## Crystals that contain iron: transverse speed of sound, density, elastic constant C12 and mean nearest-neighbour distance

For each of 13 crystals that contain iron, the table gives transverse speed of sound, density, elastic constant C12 and mean nearest-neighbour distance. Values are results of PET-OMat-S calculations carried out with UPET.

```
crystal             transverse speed of sound (km/s)  density (g/cm³)  C12 (GPa)  mean nearest-neighbour distance (Å)
Al9CdFeMo (P-6m2)                                2.0             4.17         81                               2.6088
FeNi3S8 (R-3)                                    3.7             4.71         69                               2.1846
La2Al3Fe (R-3m)                                  2.7             5.41         45                               2.9609
Mg2Fe3Co3C2 (P4mm)                               3.9             6.35         68                               2.0448
TaFe6Si6 (P6/mmm)                                3.5             7.26        169                               2.3953
MnFeTe2 (P-3m1)                                  2.3             7.84         18                               2.6497
Fe5Co3Ni2 (P4/mmm)                               2.8             8.32        132                               2.4601
Fe5NiTe6 (P-3m1)                                 2.1             8.36          3                               2.5640
MnFe3Ni3Pd (P4mm)                                2.9             8.63         66                               2.5265
Fe2Co3Ni3 (P-4m2)                                3.2             8.77        136                               2.4800
FeRh (CsCl type)                                 2.3             9.74        180                               2.6003
FePdRh2 (P4mm)                                   2.8            10.92         65                               2.6624
FeCoPt2 (R-3m)                                   2.5            15.16        119                               2.6685
```

The highest transverse speed of sound in the table belongs to Mg2Fe3Co3C2 (3.9 km/s), the lowest to Al9CdFeMo (2.0 km/s). Crystals with a larger mean nearest-neighbour distance tend to have a lower transverse speed of sound, though not in every case.

A counterexample is La2Al3Fe against Al9CdFeMo: its mean nearest-neighbour distance is larger (2.9609 Å against 2.6088 Å), but its transverse speed of sound of 2.7 km/s is higher than the 2.0 km/s of Al9CdFeMo. A further exception is FePdRh2. Its mean nearest-neighbour distance is larger than that of Fe5NiTe6 (2.6624 Å against 2.5640 Å), yet its transverse speed of sound is higher (2.8 km/s against 2.1 km/s).